Band gap, mean nearest-neighbour distance and electron affinity of films with (100) faces

We ran PBEsol calculations in VASP on 9 films with (100) faces, and what you see in the table are the resulting band gap, mean nearest-neighbour distance and electron affinity.

| crystal | crystal structure | film | band gap (eV) | mean nearest-neighbour distance (Å) | electron affinity (eV) |
|---|---|---|---|---|---|
| HfO2(100) | I4_1/amd | 6.0 Å | 3.924 | 1.98 | 2.554 |
| ScInN2(100) | C2/m | 13.7 Å | 1.482 | 2.23 | 2.714 |
| GaAlN2(100) | Pmn2_1 | 7.9 Å | 2.221 | 1.86 | 3.570 |
| KCuS2(100) | Cmcm | 5.4 Å | 0.857 | 2.39 | 3.646 |
| ScTaO4(100) | I-4m2 | 7.8 Å | 3.444 | 1.94 | 3.656 |
| SiO2(100) | rutile | 6.3 Å | 4.653 | 1.73 | 4.111 |
| Ga5SbP4(100) | I-4m2 | 7.9 Å | 0.471 | 2.36 | 4.173 |
| AlGa2AsP2(100) | I-4m2 | 7.8 Å | 1.026 | 2.35 | 4.263 |
| TaNO(100) | C2/m | 6.2 Å | 2.346 | 1.95 | 5.061 |

So here the electron affinity doesn't follow the band gap in any obvious way. For electron affinity, the two ends are TaNO(100) at 5.061 eV and HfO2(100) at 2.554 eV.